## Crystals that contain nitrogen: effective hole mass and minimum direct gap

For 13 crystals that contain nitrogen, the effective hole mass and minimum direct gap are given in the following table. The values were obtained from calculations with LAK in VASP 6.6.1. For the relaxation of the crystal structures, which was done before these calculations, PBE had been used.

| crystal | hole mass (mₑ) | minimum direct gap (eV) |
|---|---|---|
| ZrSi2GeN4O2 (P1) | 3.02 | 4.05 |
| La3Ge2N3O4 (I-4m2) | 1.14 | 1.59 |
| AlB3N4 (R3m) | 0.86 | 4.99 |
| Ba2Hf2H3N3 (P-4m2) | 0.75 | 2.36 |
| GeSnN2 (P2_1/c) | 0.70 | 1.96 |
| La3Ti2N3O4 (I-4m2) | 0.64 | 1.64 |
| Al2Ga3N5 (I-4m2) | 0.61 | 3.16 |
| HfGeSn2N4 (Cm) | 0.58 | 2.04 |
| Ga4InN5 (R3m) | 0.53 | 1.20 |
| YSc2InN4 (I-4m2) | 0.44 | 1.40 |
| Y2Sc4AlN7 (R3m) | 0.44 | 1.51 |
| YSc2Al3N6 (C2/m) | 0.36 | 1.54 |
| Al4In4P7N (Cm) | 0.34 | 0.52 |

The effective hole mass ranges from 0.34 mₑ for Al4In4P7N to 3.02 mₑ for ZrSi2GeN4O2. When the crystals are compared in pairs, the one with the larger effective hole mass usually also has the larger minimum direct gap. Not all crystals follow the trend, as La3Ge2N3O4 and Al2Ga3N5 show. The effective hole mass is larger for La3Ge2N3O4 (1.14 mₑ versus 0.61 mₑ), but the minimum direct gap of La3Ge2N3O4, 1.59 eV, is smaller than that of Al2Ga3N5, 3.16 eV. If only the 3 crystals that contain oxygen are considered, a mean effective hole mass of 1.60 mₑ is obtained, compared with 0.56 mₑ for the remaining crystals.